The table lists the formation energy, density and volume per atom of 10 crystals of four elements. We calculate all values with MACE-MPA-0 in MACE. Whether all of these crystals can be made is a question these calculations do not answer, and some of them exist only on paper.

| crystal | structure | formation energy (eV/atom) | density (g/cm³) | volume per atom (Å³) |
|---|---|---|---|---|
| In5Sb2AsP2 | R3m | -0.1477 | 5.1 | 30.89 |
| Ba2CoAgAs2 | Pmm2 | -0.6110 | 6.1 | 26.83 |
| YGaIn2P4 | Pmm2 | -0.3161 | 5.1 | 20.81 |
| Mn2Cd2AsP | P4mm | -0.1019 | 7.2 | 16.92 |
| TiAg2PbO4 | I-4m2 | -1.3613 | 7.8 | 14.31 |
| LaMg2TaO6 | C2/m | -3.0119 | 5.6 | 13.87 |
| CoNi2PtSi4 | Pm | -0.5566 | 7.8 | 12.80 |
| Ti2InAgO6 | I-42m | -2.2111 | 6.0 | 11.45 |
| ZrHfTaO6 | P-3m1 | -3.2406 | 9.3 | 10.89 |
| TiZn2SiO6 | R3 | -2.3426 | 5.2 | 9.66 |

As a rule, the table shows a higher formation energy for crystals whose volume per atom is larger. Ba2CoAgAs2 does not follow this trend. Its volume per atom is larger than that of Mn2Cd2AsP (26.83 Å³ against 16.92 Å³), but its formation energy is lower (-0.6110 eV/atom against -0.1019 eV/atom). The same happens with TiAg2PbO4 and CoNi2PtSi4. TiAg2PbO4 has the larger volume per atom, at 14.31 Å³ compared with 12.80 Å³ for CoNi2PtSi4, but its formation energy is lower, at -1.3613 eV/atom against -0.5566 eV/atom.